Mean nearest-neighbour distances in a set of crystals that contain tantalum

The table below lists mean nearest-neighbour distances for 15 crystals that contain tantalum, calculated with PBEsol in SIESTA. Unlike the other columns, the mean atomic mass is taken from the formula rather than calculated.

| crystal | structure | mean nearest-neighbour distance (Å) | mean atomic mass (u) |
|---|---|---|---|
| K2TaNbO6 | Pmm2 | 2.125 | 44.8 |
| TaHO2 | P4/mmm | 1.906 | 53.5 |
| TiTaSi4 | F222 | 2.536 | 56.9 |
| Ta3WO8 | Cmmm | 1.999 | 71.2 |
| TiTaSi2 | Cmmm | 2.560 | 71.2 |
| TaW3O8 | Pmmm | 1.981 | 71.7 |
| Ta2MoC3 | C2/m | 2.196 | 82.3 |
| TaNbP2 | Imm2 | 2.516 | 84.0 |
| ZrHfTa2Si4 | Pmm2 | 2.711 | 93.0 |
| Hf2TaC3 | I4/mmm | 2.246 | 95.7 |
| TaGa3 | Cu3Au type | 2.818 | 97.5 |
| TaSe2 | Pa-3 | 2.599 | 113.0 |
| TaAg3Te2Se2 | Cmm2 | 2.593 | 114.7 |
| Lu2MgTa | Heusler | 3.063 | 138.8 |
| Ta5Ge3 | I4/mcm | 2.632 | 140.3 |

The largest mean nearest-neighbour distance in the table belongs to Lu2MgTa (3.063 Å), the smallest to TaHO2 (1.906 Å). In most pairs of crystals, the one with the larger mean nearest-neighbour distance also has the higher mean atomic mass. TiTaSi4 and TaW3O8 go against this tendency. TiTaSi4 has the larger mean nearest-neighbour distance (2.536 Å against 1.981 Å), yet its mean atomic mass is lower (56.9 u against 71.7 u).